## A computational survey of shear modulus, band gap, Poisson's ratio and transverse speed of sound in crystals that contain cadmium

For 9 crystals that contain cadmium, the table lists the shear modulus, band gap, Poisson's ratio and transverse speed of sound as computed with LDA. I ran all calculations in Quantum ESPRESSO 7.5.

```
crystal	structure	shear modulus (GPa)	band gap (eV)	Poisson's ratio	transverse speed of sound (km/s)
BaCd3F8	Pm-3m	26.07	3.24	0.388	2.045
CdSe	zinc blende	16.34	0.36	0.371	1.673
CdF2	fluorite	35.92	2.91	0.371	2.319
ZrCdO3	R-3	48.55	3.25	0.365	2.720
ZnCd2HgTe4	P-4m2	16.80	0.25	0.347	1.599
ScCd	CsCl type	37.15	0.00	0.312	2.399
GaInCdTe4	I-4	18.79	0.85	0.274	1.751
Ba3ZnCd2	P-3m1	16.35	0.00	0.258	1.660
Ba3Zn2Cd	P-3m1	17.08	0.00	0.250	1.722
```

The 3 crystals that contain zinc have a mean band gap of 0.08 eV, against 1.77 eV for the rest. Crystals with a higher Poisson's ratio tend to have a larger band gap as well. An exception is found for ZnCd2HgTe4 and GaInCdTe4: the Poisson's ratio of ZnCd2HgTe4 is higher (0.347 against 0.274), yet its band gap is smaller (0.25 eV against 0.85 eV).

With LDA, calculated band gaps generally come out below the measured ones.